Computed lattice parameter a and effective hole mass for crystals of space group Pmn2_1

These are calculated values, not measured ones: lattice parameter a and effective hole mass for 10 crystals of space group Pmn2_1, computed with rev-vdW-DF2 using Quantum ESPRESSO 7.5.

```
crystal,a (Å),hole mass (mₑ)
Ge2PBr,3.77,0.4
SnO,3.36,0.9
GeO,3.00,0.5
Sn2SeS,4.12,0.2
GeSnS2,3.85,0.3
Mo2Se3S,3.27,1.0
Sn2AsBr,4.18,0.3
Ge2NCl,3.36,0.8
Ge2SeS,3.79,0.3
GeSnSe2,4.03,0.2
```

There is a tendency for the lattice parameter a to be smaller where the effective hole mass is larger. An exception to this is SnO compared with GeO. Its effective hole mass is larger (0.9 mₑ against 0.5 mₑ), and still its lattice parameter a (3.36 Å) is larger than that of GeO (3.00 Å).

The same happens with Sn2AsBr and GeSnSe2. Although Sn2AsBr has the larger effective hole mass, 0.3 mₑ against 0.2 mₑ, its lattice parameter a of 4.18 Å is larger than that of GeSnSe2, which is 4.03 Å. Sn2AsBr has the largest lattice parameter a in the table at 4.18 Å, and GeO the smallest lattice parameter a at 3.00 Å.